# The defect formation energy, outward shift of the neighbours and maximum shift of a host atom of point defects in crystals that contain nitrogen

Using UPET with PET-OMat-S, the defect formation energy, outward shift of the neighbours and maximum shift of a host atom were calculated for 11 point defects in crystals that contain nitrogen, and the table below gives the values.

```
crystal	crystal structure	defect	defect formation energy (eV)	mean outward shift of neighbours (Å)	max. shift of a host atom (Å)
Ti3CrN4	P4/mmm	Cr-on-Ti antisite (site 2 of 2), cell of 32 atoms	2.842	-0.018	0.049
Sc2AlGaN4	P4/mmm	Al-on-Ga antisite, cell of 32 atoms	-2.027	-0.059	0.065
Y2Sc2InN5	C2/m	Y-on-Sc antisite, cell of 30 atoms	0.375	0.069	0.080
Zr2Ti3N5	R-3m	Zr vacancy, cell of 39 atoms	2.755	0.055	0.091
TaCrMo2N4	P-6m2	Ta vacancy, cell of 31 atoms	2.714	0.067	0.121
ZrHfCN	P3m1	C vacancy, cell of 35 atoms	1.020	0.082	0.148
Sc5PN4	R-3m	Sc vacancy (site 2 of 3), cell of 29 atoms	5.743	0.162	0.192
AlGa3In4N8	Cm	In vacancy (site 1 of 4), cell of 31 atoms	5.801	0.132	0.209
B2PN	R3m	B vacancy (next to 1 N), cell of 27 atoms	1.221	0.169	0.217
SrHfN2	R-3m	Hf vacancy, cell of 27 atoms	10.754	0.300	0.310
ScAlN2	P-6m2	Al vacancy, cell of 47 atoms	5.891	0.344	0.444
```

The maximum shift of a host atom spans from 0.049 Å for the Cr-on-Ti antisite in Ti3CrN4 up to 0.444 Å for the Al vacancy in ScAlN2. A tendency can be seen for the outward shift of the neighbours to be larger in crystals whose maximum shift of a host atom is larger. The Al-on-Ga antisite in Sc2AlGaN4 and the Cr-on-Ti antisite in Ti3CrN4 run against this tendency: the maximum shift of a host atom of the Al-on-Ga antisite in Sc2AlGaN4 is larger (0.065 Å against 0.049 Å), yet its outward shift of the neighbours is smaller (-0.059 Å against -0.018 Å). In what follows, defects are neutral, and each energy assumes that atoms are exchanged with the pure elements.